For each of 9 crystals that contain hafnium, the workflow calculated the maximum zone-centre phonon frequency without LO shift, Debye temperature, longitudinal speed of sound and mean nearest-neighbour distance with PET-OMAD-S, using UPET. The results are collected in the following table.

```
crystal     structure  max. phonon at Γ, no LO shift (cm⁻¹)  elastic Debye temperature (K)  longitudinal speed of sound (km/s)  mean nearest-neighbour distance (Å)
HfNi             Cmcm                                219.13                            260                               4.093                               2.6109
HfAlNi2       Heusler                                282.76                            309                               4.759                               2.6088
HfPdWSi          Pmmm                                298.67                            330                               4.779                               2.7127
HfAl3      Cu3Au type                                304.77                            349                               5.093                               2.8683
HfTiMoN3         P3m1                                585.67                            428                               5.997                               2.1437
Hf2TaVC2           Cm                                665.09                            359                               4.805                               2.1443
HfTaWC3          Imm2                                670.90                            460                               5.745                               2.2115
Hf2SiGeO8        Pmmm                                922.17                            539                               6.840                               1.9263
HfWO5          Pmc2_1                               1025.80                            306                               3.831                               1.8455
```

Among all entries, Hf2SiGeO8 shows the highest longitudinal speed of sound and HfWO5 the lowest longitudinal speed of sound, with values of 6.840 km/s and 3.831 km/s respectively. For most pairs of crystals in the table, the one whose longitudinal speed of sound is higher also has the higher Debye temperature. The tendency does not hold for HfNi and HfWO5. Here the crystal with the higher longitudinal speed of sound is HfNi (4.093 km/s against 3.831 km/s), but the Debye temperature of HfNi (260 K) is lower than that of HfWO5 (306 K).